**Calculated density, lattice parameter a, formation energy and band gap of crystals of space group Fm-3m that contain oxygen**

Below are the density, lattice parameter a, formation energy and band gap of 8 crystals of space group Fm-3m that contain oxygen. All values come from calculations with r2SCAN in the unnamed plane-wave code.

```json
[
  {"crystal": "La2RuSbO6", "density (g/cm³)": 7.447, "a (Å)": 8.10, "formation energy (eV/atom)": -2.122, "band gap (eV)": 0.0},
  {"crystal": "Ba2CoMoO6", "density (g/cm³)": 6.677, "a (Å)": 8.06, "formation energy (eV/atom)": -2.489, "band gap (eV)": 0.0},
  {"crystal": "Mg2ZrHfO6", "density (g/cm³)": 5.110, "a (Å)": 8.14, "formation energy (eV/atom)": -2.754, "band gap (eV)": 1.5},
  {"crystal": "KSn2BiO6", "density (g/cm³)": 7.303, "a (Å)": 8.09, "formation energy (eV/atom)": -1.550, "band gap (eV)": 1.7},
  {"crystal": "Sr6TiO8", "density (g/cm³)": 4.626, "a (Å)": 10.02, "formation energy (eV/atom)": -3.079, "band gap (eV)": 3.7},
  {"crystal": "BaSrZr2O6", "density (g/cm³)": 5.734, "a (Å)": 8.35, "formation energy (eV/atom)": -3.570, "band gap (eV)": 3.8},
  {"crystal": "Sr6HfO8", "density (g/cm³)": 5.314, "a (Å)": 10.13, "formation energy (eV/atom)": -3.180, "band gap (eV)": 4.1},
  {"crystal": "Sr6ZrO8", "density (g/cm³)": 4.738, "a (Å)": 10.15, "formation energy (eV/atom)": -3.167, "band gap (eV)": 4.3}
]
```

The lattice parameter a mostly follows the band gap: crystals with a larger band gap generally show a larger lattice parameter a. Compare KSn2BiO6 with La2RuSbO6: the band gap is larger for KSn2BiO6 (1.7 eV) than for La2RuSbO6 (0.0 eV), while the lattice parameter a of KSn2BiO6 (8.09 Å) is smaller than that of La2RuSbO6 (8.10 Å). This is an exception to the tendency. The lattice parameter a ranges from 8.06 Å for Ba2CoMoO6 to 10.15 Å for Sr6ZrO8.